**Crystals of space group P-6m2: mean nearest-neighbour distance, elastic constant C12 and minimum optical phonon frequency**

For 12 crystals of space group P-6m2, the mean nearest-neighbour distance, elastic constant C12 and minimum optical phonon frequency were calculated with EAM using LAMMPS, and the results are collected in the table below. Unlike the other columns, the mean atomic mass was not calculated. It is fixed by the formula of each crystal.

| crystal | mean atomic mass (u) | mean nearest-neighbour distance (Å) | C12 (GPa) | min. optical phonon at Γ (cm⁻¹) |
|---|---|---|---|---|
| FePt9 | 181.16 | 2.68 | 248 | 21 |
| PdPt5 | 180.30 | 2.74 | 242 | 31 |
| AgAu2Pt | 174.22 | 2.82 | 140 | 35 |
| FePd9 | 101.36 | 2.70 | 170 | 25 |
| NiAg3 | 95.58 | 2.74 | 97 | 53 |
| Cu7Au | 80.22 | 2.59 | 111 | 62 |
| Fe3Pd | 68.49 | 2.57 | 127 | 65 |
| Ni5Pd | 66.65 | 2.51 | 134 | 53 |
| CoCu3 | 62.39 | 2.53 | 122 | 72 |
| Co5Cu3 | 60.66 | 2.51 | 134 | 45 |
| Co3Ni2Cu3 | 60.60 | 2.34 | 149 | -72 |
| FeNi9 | 58.41 | 2.49 | 140 | 37 |

The elastic constant C12 and the minimum optical phonon frequency broadly move in opposite directions. A crystal with a higher elastic constant C12 will usually have a lower minimum optical phonon frequency, though not always. Compare Fe3Pd with NiAg3: Fe3Pd has the higher elastic constant C12 (127 GPa against 97 GPa) but the higher minimum optical phonon frequency (65 cm⁻¹ against 53 cm⁻¹). Comparing PdPt5 with Co3Ni2Cu3 gives another counter-example: the elastic constant C12 of PdPt5 is 242 GPa and that of Co3Ni2Cu3 is 149 GPa, so PdPt5 has the higher elastic constant C12, but its minimum optical phonon frequency is higher, at 31 cm⁻¹ against -72 cm⁻¹. At the top of the range for minimum optical phonon frequency is CoCu3, with 72 cm⁻¹. At the bottom is Co3Ni2Cu3, with -72 cm⁻¹. The phonon table lists imaginary frequencies as negative numbers. If you find one, the structure as it stands is not stable.